## Band gap and formation energy of crystals of space group I4_1/amd that contain oxygen

Using the unnamed code with r2SCAN+rVV10, we calculated the band gap and formation energy of 8 crystals of space group I4_1/amd that contain oxygen. The table summarises these values.

| crystal | band gap (eV) | formation energy (eV/atom) |
|---|---|---|
| YPO4 | 6.6 | -3.3618 |
| HfSiO4 | 6.0 | -3.5097 |
| ZrSiO4 | 5.3 | -3.4825 |
| LuVO4 | 3.3 | -3.2948 |
| TiO2 | 2.5 | -3.3790 |
| SrCu2O2 | 2.0 | -1.5514 |
| Cu2PbO2 | 0.9 | -0.7176 |
| NiO2 | 0.0 | -0.6865 |

There is a general tendency for the formation energy to be lower in crystals whose band gap is larger. Compare YPO4 with ZrSiO4. Although the band gap of YPO4 (6.6 eV) is larger than that of ZrSiO4 (5.3 eV), the formation energy of YPO4 (-3.3618 eV/atom) is higher than that of ZrSiO4 (-3.4825 eV/atom). The largest band gap in the table belongs to YPO4 (6.6 eV). The smallest band gap belongs to NiO2 (0.0 eV).